Calculated volume per atom, shear modulus and Debye temperature for crystals of space group Cmmm

The following table contains calculated values: the volume per atom, shear modulus and Debye temperature of 8 crystals of space group Cmmm, obtained with HSE06 in the unnamed code.

```
crystal,volume per atom (Å³),shear modulus (GPa),elastic Debye temperature (K)
CoIr2Sn3,18.627,87,337.8
Co2IrSn3,17.538,85,362.0
Al4Ni3Ag,12.832,66,460.3
Al4Ni3Pt,12.426,50,363.7
HfSnO4,12.326,105,518.5
InMoO4,11.922,92,552.9
GaMoO4,10.331,125,687.7
AlMoO4,9.745,153,830.2
```

The volume per atom is largest for CoIr2Sn3, at 18.627 Å³, and smallest for AlMoO4, at 9.745 Å³. On the whole, the crystals with the higher Debye temperature are those with the smaller volume per atom. Al4Ni3Ag and Al4Ni3Pt form an exception: with Debye temperature values of 460.3 K and 363.7 K, the volume per atom of Al4Ni3Ag (12.832 Å³) is larger than that of Al4Ni3Pt (12.426 Å³). Of the crystals in the table, 3 contain tin. Their mean volume per atom is 16.164 Å³, and that of the others 11.451 Å³.